# Computed volume per atom, density of states near the Fermi level, net spin moment per atom and formation energy across a set of crystals that contain iron

The table below lists the volume per atom, density of states near the Fermi level, net spin moment per atom and formation energy of 7 crystals that contain iron, all calculated with PBE in the unnamed code.

\begin{tabular}{lrrrrr}
\hline
crystal & structure & volume per atom (Å³) & DOS within 0.2 eV of the Fermi level (states/eV per atom) & net moment per atom (μB) & formation energy (eV/atom) \\
\hline
Fe3Co & Cmmm & 11.5 & 0.717 & 2.3 & -0.01 \\
Fe4Ni & I4/m & 11.7 & 0.879 & 2.2 & 0.02 \\
FeCoPt2 & F-43m & 14.2 & 1.048 & 1.4 & 0.03 \\
Fe3GeSn & R3m & 15.0 & 0.541 & 1.2 & -0.03 \\
Cr3Fe3Sn2 & P-6m2 & 14.3 & 0.688 & 0.9 & 0.19 \\
FePd4 & R-3m & 14.8 & 1.182 & 0.8 & -0.04 \\
FeMoAs2 & Pmn2\_1 & 15.4 & 0.583 & 0.5 & -0.17 \\
\hline
\end{tabular}

Across the table, the net spin moment per atom ranges from 0.5 μB for FeMoAs2 to 2.3 μB for Fe3Co. Moving to entries with a larger volume per atom, one usually finds that the net spin moment per atom is smaller. Compared with Cr3Fe3Sn2, Fe3GeSn has a larger volume per atom (15.0 Å³ vs. 14.3 Å³) and still a larger net spin moment per atom (1.2 μB vs. 0.9 μB), contrary to the trend.